# Calculated formation energy, density and volume per atom for crystals of space group R-3m

For 10 crystals of space group R-3m we have calculated the formation energy, density and volume per atom with MACE-MPA-0, using MACE 0.3.16, and the results are collected in the following table. The mean atomic mass in the table is not a result of the calculations but follows directly from the formula.

| crystal | formation energy (eV/atom) | density (g/cm³) | mean atomic mass (u) | volume per atom (Å³) |
|---|---|---|---|---|
| La4HfTi3O14 | -3.5343 | 6.206 | 50.1 | 13.4 |
| Zr3Si3N8 | -0.9681 | 4.976 | 33.6 | 11.2 |
| Na3AgO2 | -0.9465 | 2.802 | 34.8 | 20.6 |
| Al4InN5 | -0.8765 | 5.220 | 29.3 | 9.3 |
| Al3In2N5 | -0.5350 | 6.152 | 38.1 | 10.3 |
| Sn2Pb3Se5 | -0.5186 | 7.143 | 125.4 | 29.1 |
| SnPbSe2 | -0.5044 | 6.936 | 121.0 | 29.0 |
| GaAuS2 | -0.3838 | 6.609 | 82.7 | 20.8 |
| FeAu | 0.2559 | 13.708 | 126.4 | 15.3 |
| Cu5Pt | 0.3345 | 9.097 | 85.5 | 15.6 |

The table suggests that the formation energy generally follows the density: crystals whose density is higher mostly have a formation energy that is higher too. Looking closely, La4HfTi3O14 and Na3AgO2 do not fit the pattern. The density is 6.206 g/cm³ for La4HfTi3O14 and 2.802 g/cm³ for Na3AgO2, while the formation energy is -3.5343 eV/atom for La4HfTi3O14 and -0.9465 eV/atom for Na3AgO2, so the formation energy of La4HfTi3O14 is lower. The crystals La4HfTi3O14 and Al3In2N5 have nearly the same density, 6.206 g/cm³ and 6.152 g/cm³, yet their formation energy differs clearly, at -3.5343 eV/atom for La4HfTi3O14 and -0.5350 eV/atom for Al3In2N5. Of the crystals in the table, Cu5Pt has the highest formation energy, 0.3345 eV/atom, and La4HfTi3O14 the lowest, -3.5343 eV/atom.